Calculated with vdW-DF-C09 in SIESTA 5.4.2, the band gaps of 6 crystals that contain fluorine are collected in the table below. Structures come from a prior relaxation with r2SCAN. Unlike the other columns, the mean atomic mass follows directly from the formula.

```
crystal,mean atomic mass (u),band gap (eV)
K3SiF7 (P4/mbm),25,6.288
Al2GeO4F2 (Pnma),25,4.304
V2GeO4F2 (Pnma),31,0.000
Cr2GeO4F2 (Pnma),31,1.119
Cs2PtF6 (Fm-3m),64,2.723
Ba6NO3F2 (C2/m),77,0.000
```

Where the mean atomic mass is higher, the band gap is usually smaller. The tendency fails for Cs2PtF6 and V2GeO4F2. Although Cs2PtF6 has the higher mean atomic mass, 64 u against 31 u, its band gap of 2.723 eV is larger than the 0.000 eV of V2GeO4F2.